Crystals that contain sodium and their calculated volumes per atom

Calculations with CHGNet 0.3.0 in the chgnet package yielded the volumes per atom of 8 crystals that contain sodium, which are listed below. The mean atomic mass is not a calculated quantity but follows directly from the chemical formula.

```
crystal	volume per atom (Å³)	mean atomic mass (u)
NaHg2 (P6/mmm)	26.5	141.4
NaSbTeS (Pmm2)	28.0	76.1
NaLi2TiCuSe4 (P-42m)	25.4	51.6
BaNaTiBiO6 (F-43m)	13.8	51.3
NaLaTaAlO6 (F-43m)	11.8	46.6
NaTi2BiO6 (C2/m)	15.9	42.4
NaFeO2 (R-3m)	11.0	27.7
NaH (rock salt)	14.0	12.0
```

The largest volume per atom in the table is that of NaSbTeS, at 28.0 Å³, whereas NaFeO2, at 11.0 Å³, has the smallest. Crystals with a larger volume per atom tend to have a higher mean atomic mass as well. Not all crystals follow this pattern. The volume per atom is larger for NaTi2BiO6 (15.9 Å³) than for BaNaTiBiO6 (13.8 Å³), whereas the mean atomic mass of NaTi2BiO6 (42.4 u) is lower than that of BaNaTiBiO6 (51.3 u). The trend is also broken by NaH relative to NaLaTaAlO6: despite a larger volume per atom (14.0 Å³ versus 11.8 Å³), NaH shows a mean atomic mass of 12.0 u, which is lower than the 46.6 u of NaLaTaAlO6. For the 4 crystals that contain oxygen, the mean volume per atom amounts to 13.1 Å³. The remaining crystals average 23.5 Å³.